For 7 crystals that contain zinc we calculated the band gap and effective electron mass with PBE+D3 in CP2K 2026.2, and the results are in the table below. Before these calculations, all structures were relaxed with PBEsol. Keep in mind that PBE+D3 tends to give band gaps smaller than the measured values.

```
crystal           band gap (eV)  electron mass (mₑ)
MgZn2Cd2O5 (Cm)             0.5               0.119
MgZn3CdO5 (Cm)              0.7               0.152
ZnCd2Te3 (Cm)               0.9               0.074
Sr2ZnTeO6 (C2/m)            1.5               0.380
Mg5Zn2O7 (C2/m)             2.7               0.305
ZnSiO3 (R32)                3.2               0.319
MgZnSi2N4 (P2_1)            3.8               0.355
```

There is a rough trend that the effective electron mass is larger where the band gap is larger. The trend breaks for ZnSiO3 and Sr2ZnTeO6. ZnSiO3 has a band gap of 3.2 eV and Sr2ZnTeO6 one of 1.5 eV, yet the effective electron mass is 0.319 mₑ for ZnSiO3 and 0.380 mₑ for Sr2ZnTeO6, so smaller for ZnSiO3. Looking at the 3 crystals that contain cadmium, their effective electron mass averages 0.115 mₑ. The other crystals average 0.340 mₑ.